Table of formation energy and volume per atom for crystals of space group P-43m

The table lists the formation energy and volume per atom of 16 crystals of space group P-43m, which we calculate with PBEsol in VASP 6.6.1. We add the mean atomic mass from the formula. It is not a result of the calculations.

| crystal | formation energy (eV/atom) | volume per atom (Å³) | mean atomic mass (u) |
|---|---|---|---|
| Nb2Cd3Bi4 | 0.5204 | 30.60 | 151.0 |
| TaNbTl6Se8 | -0.5127 | 29.67 | 133.2 |
| Si3Bi4 | 0.3053 | 30.46 | 131.5 |
| ZrPtGe | -0.5951 | 20.16 | 119.6 |
| ErY3Ni4Sb4 | -0.9275 | 20.54 | 96.3 |
| HfTa3C4 | -0.1391 | 14.17 | 96.2 |
| Si3Sn5 | 0.1302 | 28.79 | 84.7 |
| Mg4Ag3PdSb4 | -0.3648 | 21.96 | 84.5 |
| In4SbP3 | -0.1289 | 27.57 | 84.2 |
| Cd3HgS4 | -0.5060 | 24.98 | 83.3 |
| Y3ZnTlP4 | -0.7492 | 29.03 | 73.4 |
| Cd3Cu3P4 | 0.1198 | 18.26 | 65.2 |
| V4Co4SiGe3 | -0.4927 | 13.30 | 57.1 |
| AlIn3N4 | -0.3572 | 14.07 | 53.4 |
| B4SbAs3 | 0.1222 | 14.67 | 48.7 |
| Zn3CdO4 | -1.3433 | 12.84 | 46.6 |

Nb2Cd3Bi4 has the largest volume per atom in the table, 30.60 Å³, and Zn3CdO4 has the smallest volume per atom, 12.84 Å³. We see volume per atom and mean atomic mass move together in most rows: a crystal with a larger volume per atom usually has a higher mean atomic mass. Y3ZnTlP4 and ZrPtGe go against this tendency. The volume per atom of Y3ZnTlP4 is larger (29.03 Å³ against 20.16 Å³), yet its mean atomic mass is lower (73.4 u against 119.6 u). The comparison of Cd3HgS4 with HfTa3C4 gives a further exception. Although Cd3HgS4 has the larger volume per atom, with 24.98 Å³ against 14.17 Å³, its mean atomic mass (83.3 u) is lower than the value for HfTa3C4 (96.2 u). A close match in volume per atom (14.17 Å³ for HfTa3C4, 14.07 Å³ for AlIn3N4) does not carry over to the mean atomic mass, which is 96.2 u for HfTa3C4 and 53.4 u for AlIn3N4.